# Maximum atomic spin moment and gap between filled and empty levels of point defects in crystals that contain antimony

The table below lists 7 point defects in crystals that contain antimony with their maximum atomic spin moment and gap between filled and empty levels, all calculated with HSEsol in VASP. All structures had first been relaxed with PBE, and the calculations were then done on those structures.

```
crystal    crystal structure                                                                       defect  max. spin moment of an atom (μB)  gap between filled and empty levels (eV)
BiSbSe3                    –                                                                25% Mn, sheet                             4.194                                     0.000
GaFeSb2O6                 R3                                                   Ge-doped, cell of 30 atoms                             4.175                                     1.468
In4SbAs2P               Pmm2                          In vacancy (next to 2 As and 2 P), cell of 31 atoms                             0.198                                     0.000
AlSb                wurtzite  Al-on-Sb antisite, +1% biaxial strain in the (0001) plane, cell of 36 atoms                             0.122                                     0.133
Cs3Sb2Br9              P-3m1                                                                       25% Mg                             0.109                                     0.051
ScAlSb2                  R3m                                                 Al vacancy, cell of 27 atoms                             0.100                                     0.594
Sb2TeSe2                   –                                            Br-doped, sheet, cell of 35 atoms                             0.030                                     0.000
```

If we compare the gap between filled and empty levels with the maximum atomic spin moment, no consistent pattern appears for these crystals.